The maximum zone-centre phonon frequency without LO shift and mean nearest-neighbour distance of crystals that contain copper

The 14 crystals that contain copper in the table below are compared by their maximum zone-centre phonon frequency without LO shift and mean nearest-neighbour distance. Every entry is a calculated value, obtained with AM05 as implemented in SIESTA.

| crystal | structure | max. phonon at Γ, no LO shift (cm⁻¹) | mean nearest-neighbour distance (Å) |
|---|---|---|---|
| CuI | wurtzite | 153 | 2.61 |
| YCu | CsCl type | 163 | 2.95 |
| ScCu | CsCl type | 195 | 2.77 |
| TlCu2Br3 | Cmcm | 217 | 2.63 |
| NaSc2CuTe4 | P4/mmm | 247 | 2.91 |
| Cu3Au | Cu3Au type | 258 | 2.62 |
| SrCuBiS3 | Cmcm | 275 | 2.56 |
| Cu2PbS2 | I4/mmm | 297 | 2.53 |
| CuInS2 | I-42d | 320 | 2.35 |
| LaCuSO | P4/nmm | 464 | 2.37 |
| CuO | P4_2/mmc | 548 | 1.93 |
| Ba2CuClO2 | R-3m | 642 | 2.31 |
| AlIn2Cu3O6 | C2/m | 686 | 1.90 |
| GaCuO2 | P6_3/mmc | 741 | 1.89 |

Broadly speaking, mean nearest-neighbour distance and maximum zone-centre phonon frequency without LO shift move in opposite directions in this table. One departure from the rule concerns NaSc2CuTe4 and CuI. Although NaSc2CuTe4 has the larger mean nearest-neighbour distance (2.91 Å, compared with 2.61 Å), its maximum zone-centre phonon frequency without LO shift of 247 cm⁻¹ is higher than the 153 cm⁻¹ of CuI. The mean nearest-neighbour distance ranges from 1.89 Å for GaCuO2 to 2.95 Å for YCu.